## Volume per atom and density for a set of crystals that contain sulfur

The table below lists the volume per atom and density of 10 crystals that contain sulfur, as calculated with r2SCAN in VASP 6.6.1. It should be kept in mind that the mean atomic mass follows from the formula alone and is not a computed result.

| crystal | mean atomic mass (u) | volume per atom (Å³) | density (g/cm³) |
|---|---|---|---|
| Pb8Te3SeS4 (Pm) | 140.48 | 29.92 | 7.8 |
| CdHg3Te2S2 (Cmm2) | 129.19 | 30.53 | 7.0 |
| HgS (zinc blende) | 116.33 | 26.18 | 7.4 |
| Ba2SeS (R-3m) | 96.42 | 34.85 | 4.6 |
| GaAuS2 (I-42d) | 82.70 | 21.12 | 6.5 |
| ZnAlSbS (R3m) | 61.55 | 24.71 | 4.1 |
| RbKS (P4/nmm) | 52.21 | 33.61 | 2.6 |
| CrGe2S3 (Immm) | 48.91 | 18.44 | 4.4 |
| ZnCuS4 (P2_1/c) | 42.86 | 16.83 | 4.2 |
| Zn3BeS4 (R3m) | 41.67 | 18.30 | 3.8 |

In most cases, the crystals whose mean atomic mass is higher are also those whose volume per atom is larger. The tendency does not hold in every case. Compare Pb8Te3SeS4 and Ba2SeS: the former has the higher mean atomic mass (140.48 u against 96.42 u), but its volume per atom is smaller (29.92 Å³ against 34.85 Å³). The 3 crystals that contain zinc have a mean volume per atom of 19.95 Å³, the others one of 27.81 Å³. Among these crystals, Ba2SeS has the largest volume per atom and ZnCuS4 the smallest.